## Sheets that contain gallium and their band gap, ionisation energy, layer spacing and electron affinity

This table covers band gap, ionisation energy, layer spacing and electron affinity for 6 sheets that contain gallium. The numbers come from calculations. They were run in GPAW 26.7.0 with r2SCAN+D3(BJ).

| crystal | form | band gap (eV) | ionisation energy (eV) | layer spacing (Å) | electron affinity (eV) |
|---|---|---|---|---|---|
| GaS | parallel, S over S | 2.560 | 6.323 | 8.391 | 3.76 |
| Al2GaTe3 | 2 layers | 1.892 | 5.157 | 7.698 | 3.27 |
| GaSe | turned 180°, Se over Ga | 2.108 | 5.740 | 8.071 | 3.63 |
| AlGaTe2 | 2 layers | 1.708 | 5.441 | 8.617 | 3.73 |
| GaTeCl | 2 layers | 2.654 | 6.873 | 7.261 | 4.22 |
| Ga5InTe6 | 2 layers | 1.279 | 5.139 | 8.577 | 3.86 |

There is an inverse trend here. Where the band gap is larger, the layer spacing is mostly smaller. An exception is GaS compared with Al2GaTe3. Its band gap is larger: 2.560 eV versus 1.892 eV. Its layer spacing is larger: 8.391 Å versus 7.698 Å.